This page gathers lattice parameter b and lattice parameter a for 6 crystals of space group Pma2 that contain oxygen. None of these numbers are measured. They come from PBEsol calculations run in VASP 6.6.1. Unlike the other columns, the mean atomic mass is taken from the formula and not from the calculations.

| crystal | b (Å) | mean atomic mass (u) | a (Å) |
|---|---|---|---|
| KAgH2O2 | 6.6163 | 30.16 | 6.99 |
| NaAgH2O2 | 6.6631 | 27.48 | 6.24 |
| LiAgH2O2 | 6.6866 | 24.80 | 5.69 |
| BaPbO2 | 5.5691 | 94.13 | 5.17 |
| SrPbO2 | 5.3268 | 81.70 | 5.06 |
| CuBiO2 | 6.4456 | 76.13 | 4.75 |

If you compare pairs of crystals, the one with the higher mean atomic mass mostly has the smaller lattice parameter b. The tendency does not hold for BaPbO2 and SrPbO2. The mean atomic mass of BaPbO2 is 94.13 u and that of SrPbO2 is 81.70 u, but the lattice parameter b of BaPbO2 (5.5691 Å) is larger than that of SrPbO2 (5.3268 Å). Averaged over the 3 crystals that contain hydrogen, the lattice parameter b is 6.6553 Å, compared with 5.7805 Å for the rest.